### Table of ionisation energy and minimum direct gap for films with (10-10) faces

The ionisation energy and minimum direct gap of 12 films with (10-10) faces were calculated with LAK, using VASP, and are given in the table. Before these runs, each structure was relaxed with PBEsol.

| crystal | crystal structure | film | ionisation energy (eV) | minimum direct gap (eV) |
|---|---|---|---|---|
| Sn3Te2Se(10-10) | P-3m1 | 15.1 Å | 4.09 | 0.236 |
| Ge(10-10) | P6_3/mmc | 13.8 Å, H-capped | 4.36 | 1.129 |
| Sn3Se2S(10-10) | P-3m1 | 3.6 Å | 4.37 | 0.439 |
| PbSnS2(10-10) | R-3m | 5.9 Å | 4.47 | 0.659 |
| AlSb(10-10) | wurtzite | 15.0 Å | 4.97 | 1.505 |
| Al6SbAs3P2(10-10) | P31m | 18.1 Å | 5.60 | 2.080 |
| AlN(10-10) | wurtzite | 10.8 Å | 5.88 | 3.256 |
| MgO(10-10) | wurtzite | 5.7 Å | 5.89 | 3.501 |
| GaN(10-10) | wurtzite | 11.0 Å | 5.92 | 2.144 |
| MgTe(10-10) | wurtzite | 15.8 Å | 6.11 | 3.232 |
| AlP(10-10) | wurtzite | 6.7 Å | 6.14 | 2.861 |
| Li2ZrF6(10-10) | P-31m | 8.6 Å | 9.37 | 7.581 |

Minimum direct gap tends to be larger where ionisation energy is higher. AlP(10-10) and MgO(10-10) go against this: AlP(10-10) has the higher ionisation energy (6.14 eV against 5.89 eV) but the smaller minimum direct gap (2.861 eV against 3.501 eV).